Listed below are 14 sheets that contain bromine. For each, the band gap and electron affinity were obtained by calculation with HSE06@PBE in GPAW. Structural relaxation preceded the calculations and was carried out with r2SCAN+D3(BJ).

| crystal | form | band gap (eV) | electron affinity (eV) |
|---|---|---|---|
| MoTe4Br | single layer | 1.586 | 3.81 |
| NbSeSBr2 | single layer | 2.035 | 3.83 |
| Nb2SeS3Br4 | single layer | 2.289 | 3.61 |
| AuBr | 4 layers | 2.510 | 3.25 |
| NbS2Br2 | single layer | 2.567 | 3.40 |
| CdGeBr6 | single layer | 2.610 | 5.14 |
| IrBr3 | 2 layers | 2.917 | 3.59 |
| BiBrO | 3 layers | 3.100 | 4.65 |
| ZrBrN | 2 layers | 3.135 | 3.91 |
| BiBr3 | 2 layers | 3.651 | 3.98 |
| InBr3 | 2 layers | 3.934 | 4.13 |
| ZrPbBr6 | 2 layers | 3.961 | 3.52 |
| CdBr2 | parallel, Br over Br | 4.239 | 3.73 |
| Mg4I5Br3 | single layer | 4.716 | 2.33 |

For the crystals in the table, the band gap does not follow the electron affinity in any evident way.